The table below lists the bulk modulus, transverse speed of sound and elastic constant C11 of 10 crystals that contain indium, all calculated with PET-MAD-S 1.6 in UPET.

```
crystal        structure  bulk modulus (GPa)  transverse speed of sound (km/s)  C11 (GPa)
Sc2AlInN4            R3m               212.4                             4.966      419.7
Sc3InN4             R-3m               195.4                             5.012      402.8
Al2GaIn2N5           R3m               172.1                             3.875      302.5
InB3P4             P-43m               130.1                             4.494      208.8
InPd2           P6_3/mmc               130.1                             1.703      191.8
InCuPdBi            P3m1                84.3                             1.450      101.1
Ga5In3P8            P3m1                73.1                             3.059      130.3
In2Au       antifluorite                63.3                             1.233       79.6
AlGaIn4As6          P3m1                59.1                             2.376       99.7
In4GeSb2Se         I-42m                45.6                             1.857       60.3
```

Of the crystals in the table, Sc2AlInN4 has the highest bulk modulus, at 212.4 GPa, and In4GeSb2Se has the lowest, at 45.6 GPa. In most cases, a crystal whose elastic constant C11 is higher also has a higher bulk modulus. Compared with InCuPdBi, Ga5In3P8 has the higher elastic constant C11 (130.3 GPa against 101.1 GPa), yet its bulk modulus of 73.1 GPa is lower than the 84.3 GPa of InCuPdBi. The 3 crystals that contain nitrogen have a mean bulk modulus of 193.3 GPa, while the rest have a mean of 83.7 GPa.